# A table of formation energy, elastic constant C13 and elastic constant C11 for crystals that contain indium

Here we look at 15 crystals that contain indium. For each of them the table gives the formation energy, elastic constant C13 and elastic constant C11, calculated with PBE in the unnamed code.

| crystal | formation energy (eV/atom) | C13 (GPa) | C11 (GPa) |
|---|---|---|---|
| InBSb2 (R3m) | 0.4307 | 36.63 | 67 |
| In4P3N (R3m) | -0.0312 | 38.07 | 104 |
| MgIn2As2 (R-3m) | -0.2701 | 26.42 | 81 |
| InCuSe2 (P6_3/mmc) | -0.2769 | 35.45 | 51 |
| AlIn3As2P2 (R3m) | -0.3000 | 30.62 | 105 |
| Al2GaIn2P5 (R3m) | -0.4058 | 36.63 | 130 |
| YAlIn2N4 (I4/mmm) | -0.4139 | 122.57 | 250 |
| InCuSe2 (I-42d) | -0.4368 | 44.75 | 70 |
| Y2InSn5 (I4/mmm) | -0.4413 | 49.90 | 89 |
| AlGaIn2Se6 (R3) | -0.5239 | 36.48 | 99 |
| GaInCu2O4 (P-3m1) | -1.1601 | 95.55 | 171 |
| AlInCu2O4 (P-3m1) | -1.4762 | 97.28 | 184 |
| GaIn3O6 (R-3) | -1.5668 | 63.64 | 258 |
| TiIn2MoO6 (P4/mmm) | -1.7664 | 109.27 | 286 |
| Al3InO6 (R3) | -2.5631 | 99.65 | 385 |

Crystals with a higher formation energy tend to have a lower elastic constant C11. In4P3N and InCuSe2 (I-42d) are one example that goes against this tendency. In4P3N has the higher formation energy (-0.0312 eV/atom against -0.4368 eV/atom), but its elastic constant C11 is higher: 104 GPa against 70 GPa. Among the crystals in the table, InBSb2 has the highest formation energy (0.4307 eV/atom), and Al3InO6 has the lowest formation energy (-2.5631 eV/atom). On average, the formation energy is -1.7065 eV/atom for the 5 crystals that contain oxygen and -0.2669 eV/atom for the rest.

It should be kept in mind that these calculations say nothing about whether every crystal here can be made. Some are known only as calculated structures.